The table below lists 9 crystals of space group P4mm that contain silicon. For each crystal it gives the minimum optical phonon frequency and formation energy. All values were calculated with MACE-MPA-0 in MACE 0.3.16.

| crystal | min. optical phonon at Γ (cm⁻¹) | formation energy (eV/atom) |
|---|---|---|
| CaIn2Si2 | 73.1 | 0.10 |
| WMoSi2Ge2 | 112.1 | -0.22 |
| CoPd2RuSi8 | -27.8 | -0.28 |
| NiRuSiGe | 84.6 | -0.30 |
| IrRuSiGe | 31.0 | -0.32 |
| CoPtRu2Si8 | 67.6 | -0.38 |
| PdPtRu3Si5 | -79.9 | -0.47 |
| PtIrRu3Si5 | -83.8 | -0.48 |
| VPtRu3Si5 | -25.5 | -0.48 |

- The minimum optical phonon frequency is highest for WMoSi2Ge2. Its value is 112.1 cm⁻¹. The minimum optical phonon frequency is lowest for PtIrRu3Si5. Its value is -83.8 cm⁻¹.
- The minimum optical phonon frequency and the formation energy tend to move together. Where the minimum optical phonon frequency is higher, the formation energy is usually higher too. A few crystals may not follow this.
- Be careful with this trend. For CoPtRu2Si8, the minimum optical phonon frequency is 67.6 cm⁻¹ and the formation energy is -0.38 eV/atom. For CoPd2RuSi8, the minimum optical phonon frequency is -27.8 cm⁻¹ and the formation energy is -0.28 eV/atom. Here the higher minimum optical phonon frequency comes with a formation energy that is lower.
- Let us compare averages. The 3 crystals that contain germanium have a mean minimum optical phonon frequency of 75.9 cm⁻¹. The rest have a mean minimum optical phonon frequency of -12.7 cm⁻¹.

A phonon frequency can come out imaginary. In this table such a frequency is shown with a minus sign. So a negative entry means that this form of the structure is not stable.